**Defect formation energy and density of states near the Fermi level of point defects in crystals that contain germanium**

We calculate the defect formation energy and density of states near the Fermi level of 16 point defects in crystals that contain germanium with PBE, using the unnamed plane-wave code, and collect the results in the table below.

| crystal | crystal structure | defect | defect formation energy (eV) | DOS within 0.4 eV of the Fermi level (states/eV per atom) |
|---|---|---|---|---|
| Si5GeC4 | Imm2 | C vacancy (site 2 of 2), cell of 29 atoms | 3.141 | 0.105 |
| SiGe4SnPb2 | Amm2 | Pb-on-Si antisite, cell of 32 atoms | −0.003 | 0.154 |
| SiGe2Pb | P3m1 | Si-on-Ge antisite (next to 1 Pb and 3 Si), cell of 32 atoms | 0.227 | 0.174 |
| GeSn4C3 | R3m | C interstitial, cell of 33 atoms | 1.213 | 0.179 |
| Si6GeSnC6 | R3m | Si vacancy (site 3 of 6), cell of 41 atoms | 5.962 | 0.200 |
| Ge3C | P2/m | C interstitial, cell of 33 atoms | −1.086 | 0.233 |
| Si5Ge3Sn6 | Cm | Si vacancy (next to 1 Ge and 3 Si), cell of 27 atoms | 1.599 | 0.274 |
| NiPt3Si3Ge | Pm | Si-on-Ge antisite, cell of 32 atoms | −0.477 | 0.296 |
| Ni7IrSi6Ge2 | Pm | Si interstitial, cell of 33 atoms | 2.610 | 0.308 |
| Ge2TeSe2S | – | S-on-Ge antisite (next to 2 S and 4 Se), sheet, cell of 36 atoms | 1.684 | 0.344 |
| Ga3Ge2 | R-3m | Ga vacancy (next to 6 Ga and 6 Ge), cell of 34 atoms | 0.053 | 0.431 |
| GeSn | Fmmm | C interstitial, +3% biaxial strain in the (001) plane, cell of 37 atoms | 2.112 | 0.434 |
| TiSiGe | C2/c | Ti vacancy, cell of 35 atoms | 3.338 | 0.437 |
| La4InGe4Sn | P4/m | La vacancy, cell of 29 atoms | 3.307 | 0.507 |
| Ta3Ge | Pm-3n | C interstitial, cell of 33 atoms | 1.208 | 0.706 |
| Ti2SiGe | P2/m | Si vacancy, cell of 23 atoms | 2.020 | 0.756 |

The defect formation energy does not follow the density of states near the Fermi level in any clear way here. The density of states near the Fermi level of the Ga vacancy in Ga3Ge2 (0.431 states/eV per atom) is close to that of the Ti vacancy in TiSiGe (0.437 states/eV per atom), while their defect formation energies differ clearly: 0.053 eV against 3.338 eV. We treat the defects as neutral and compute their energies for atom exchange with the pure elements.